### Crystals that contain nickel: Poisson's ratio and elastic constant C11

For 17 crystals that contain nickel, Poisson's ratio and elastic constant C11 were calculated with SevenNet-0 using SevenNet 0.13.0. The results are tabulated below. Mean atomic masses are taken from the formulas, not from the calculations. The calculations do not establish that these crystals can all be made. Some have never existed outside of paper.

\begin{tabular}{lrrrr}
\hline
crystal & structure & Poisson's ratio & mean atomic mass (u) & C11 (GPa) \\
\hline
MnAl3Ni4 & Im-3m & 0.3928 & 46.33 & 153.96 \\
Ni3RuSi4 & R3 & 0.4096 & 48.69 & 219.25 \\
Ni6Si2Ge & P-62m & 0.3914 & 53.44 & 244.22 \\
Co2NiCu & P-6m2 & 0.3680 & 60.03 & 337.04 \\
AlNi6Ru & P4/mmm & 0.3498 & 60.03 & 332.80 \\
Co4NiGe & P-6m2 & 0.3699 & 61.18 & 289.95 \\
CoNiCu2 & I-4m2 & 0.3750 & 61.18 & 212.82 \\
Al4Ni2PtRu & R-3m & 0.4152 & 65.18 & 242.81 \\
NiPdSiGe & P4mm & 0.4399 & 66.46 & 150.52 \\
NiPdSiGe & Pmm2 & 0.4399 & 66.46 & 150.47 \\
Al3NiPt & P3m1 & 0.3728 & 66.94 & 186.81 \\
CoNi2Pd & I4/mmm & 0.3738 & 70.68 & 233.42 \\
NiCu2Ag & P4mm & 0.3982 & 73.41 & 182.40 \\
Ni3Sn & Cu3Au type & 0.3601 & 73.70 & 226.62 \\
Co3NiPd4 & R-3m & 0.3427 & 82.65 & 252.15 \\
NiAg3 & Cu3Au type & 0.3848 & 95.58 & 109.54 \\
NiSnSb2 & R3m & 0.4403 & 105.23 & 62.39 \\
\hline
\end{tabular}

A higher Poisson's ratio generally goes with a lower elastic constant C11 in this set. An exception: the Poisson's ratio of Al4Ni2PtRu is higher than that of Al3NiPt (0.4152 against 0.3728), whereas its elastic constant C11 is higher (242.81 GPa against 186.81 GPa). Of the crystals listed, NiSnSb2 has the highest Poisson's ratio (0.4403) and Co3NiPd4 the lowest Poisson's ratio (0.3427).